Mean nearest-neighbour distance and surface energy of films that contain silver

This table gives mean nearest-neighbour distance and surface energy for 12 films that contain silver. They were computed in UPET 0.3.1 at the PET-MAD-S 1.6 level.

```
crystal,crystal structure,film,mean nearest-neighbour distance (Å),surface energy (J/m²)
LiAgCl2(10-10),R-3m,8.6 Å,2.424,0.4
Ag2F(11-20),CdI2 type,7.4 Å,2.421,0.8
Ag2Te(010),P2_1/c,9.1 Å,2.769,0.2
Zr2Ag(001),I4/mmm,6.0 Å,2.944,2.5
AgInTe2(11-20),R3m,4.7 Å,2.724,0.2
In5Ag2(100),C2/m,5.0 Å,3.023,0.6
AlAg(10-10),R-3m,5.9 Å,2.695,1.0
In2Ag(101),I4/mcm,4.3 Å,2.845,0.6
AgSe(110),zinc blende,10.3 Å,2.525,0.3
AgF(001),rock salt,12.2 Å,2.448,0.4
Ag3Sn(100),Pmmn,4.8 Å,2.933,0.7
LiAg3Cl4(100),C2/m,19.1 Å,2.616,0.4
```

At 3.023 Å, the mean nearest-neighbour distance of In5Ag2(100) is the largest in the table. The smallest is that of Ag2F(11-20), at 2.421 Å. Here the surface energy shows no consistent relation to the mean nearest-neighbour distance. The mean nearest-neighbour distance hardly differs between Zr2Ag(001) (2.944 Å) and Ag3Sn(100) (2.933 Å), while the surface energy does: 2.5 J/m² against 0.7 J/m².